We calculate mean nearest-neighbour distance and density for 7 crystals that contain ruthenium with vdW-DF3-opt2, running Quantum ESPRESSO, and list the results below. The mean atomic mass follows from the formula of each crystal and is no output of the calculations.

| crystal | structure | mean nearest-neighbour distance (Å) | mean atomic mass (u) | density (g/cm³) |
|---|---|---|---|---|
| SrRu2O6 | P-31m | 2.0035 | 43 | 5.3 |
| RuO2 | rutile | 1.9433 | 44 | 7.0 |
| IrRu3O8 | Immm | 1.9481 | 52 | 8.2 |
| IrRuO4 | I4_1md | 1.9551 | 60 | 9.3 |
| AlRu | CsCl type | 2.5882 | 64 | 8.0 |
| Ir3RuO8 | Immm | 1.9616 | 67 | 10.4 |
| Ti3Ru2W | P4/mmm | 2.6676 | 88 | 9.9 |

The density is highest for Ir3RuO8 (10.4 g/cm³) and lowest for SrRu2O6 (5.3 g/cm³). We see a general tendency for a higher mean atomic mass to go with a higher density. AlRu and IrRu3O8 do not fit the tendency. With the higher mean atomic mass (64 u against 52 u), AlRu still has the lower density (8.0 g/cm³ against 8.2 g/cm³). A crystal's density equals its mean atomic mass divided by its volume per atom. Taking the mass in u and the volume in Å³, a factor of 1.6605 yields the density in g/cm³. We split the table: 3 crystals contain iridium and average 9.3 g/cm³ for the density, the remaining ones 7.5 g/cm³.